**Young's modulus, bulk modulus and elastic constant C33 of crystals that contain silicon**

This entry records Young's modulus, bulk modulus and elastic constant C33 for 9 crystals that contain silicon. None of the values are measured: each comes from a PET-OMat-S calculation in UPET.

<table>
<tr><th>crystal</th><th>structure</th><th>Young's modulus (GPa)</th><th>bulk modulus (GPa)</th><th>C33 (GPa)</th></tr>
<tr><td>Al8Si5B</td><td>R-3m</td><td>30.17</td><td>67</td><td>130</td></tr>
<tr><td>Si3Sb4</td><td>P31c</td><td>37.94</td><td>36</td><td>65</td></tr>
<tr><td>Si3Sn5</td><td>R3m</td><td>71.69</td><td>46</td><td>98</td></tr>
<tr><td>Si3Ge4Pb</td><td>P3m1</td><td>74.96</td><td>57</td><td>94</td></tr>
<tr><td>Co5Ni3SiGe3</td><td>P3m1</td><td>90.28</td><td>165</td><td>160</td></tr>
<tr><td>NiPd2PtSi2</td><td>P3m1</td><td>133.65</td><td>153</td><td>141</td></tr>
<tr><td>Si2Ge</td><td>P3m1</td><td>135.00</td><td>75</td><td>168</td></tr>
<tr><td>TiSiC2</td><td>P-4m2</td><td>135.53</td><td>173</td><td>287</td></tr>
<tr><td>Si4GeSn3C8</td><td>R3m</td><td>295.13</td><td>162</td><td>383</td></tr>
</table>

The bulk modulus is highest for TiSiC2 (173 GPa) and lowest for Si3Sb4 (36 GPa). On the whole, crystals with a higher bulk modulus also have a higher elastic constant C33. The tendency is not without exceptions. Si3Ge4Pb goes against this: its bulk modulus is higher than that of Si3Sn5 (57 GPa against 46 GPa), yet its elastic constant C33 is lower (94 GPa against 98 GPa). Nearly matching bulk modulus values, 165 GPa for Co5Ni3SiGe3 and 162 GPa for Si4GeSn3C8, sit alongside a clear difference in elastic constant C33, 160 GPa against 383 GPa.